Below are PBE values of mean nearest-neighbour distance and band gap for 15 sheets that contain gallium, obtained with VASP.

| crystal | mean nearest-neighbour distance (Å) | band gap (eV) |
|---|---|---|
| MnAlGaTe4 | 2.68 | 0.00 |
| GaHgSeS | 2.52 | 0.00 |
| Ga4Te3S | 2.53 | 1.13 |
| Al5GaSe6 | 2.47 | 2.04 |
| NbGaS4 | 2.47 | 0.00 |
| Ga2TeSeS | 2.57 | 0.00 |
| Ga2GeTe4 | 2.80 | 0.00 |
| GaI3 | 2.82 | 1.42 |
| Ga6TeSe5 | 2.49 | 1.73 |
| Ga2NCl | 2.00 | 2.15 |
| KGaSeS | 2.79 | 0.00 |
| Ga6TeSe2S3 | 2.45 | 1.80 |
| Ga6SeS5 | 2.37 | 2.20 |
| Ga4Bi2Te3Se6 | 2.66 | 0.00 |
| Al3GaIn2Se6 | 2.49 | 2.12 |

Crystals with a larger band gap mostly have a smaller mean nearest-neighbour distance. Counter to this, the mean nearest-neighbour distance of GaI3 (2.82 Å) is larger than that of GaHgSeS (2.52 Å), although GaI3 has the larger band gap (1.42 eV against 0.00 eV).

A further exception is Ga4Te3S: its band gap is larger than that of NbGaS4 (1.13 eV vs. 0.00 eV), yet its mean nearest-neighbour distance is larger (2.53 Å vs. 2.47 Å). The mean nearest-neighbour distance ranges from 2.00 Å for Ga2NCl to 2.82 Å for GaI3.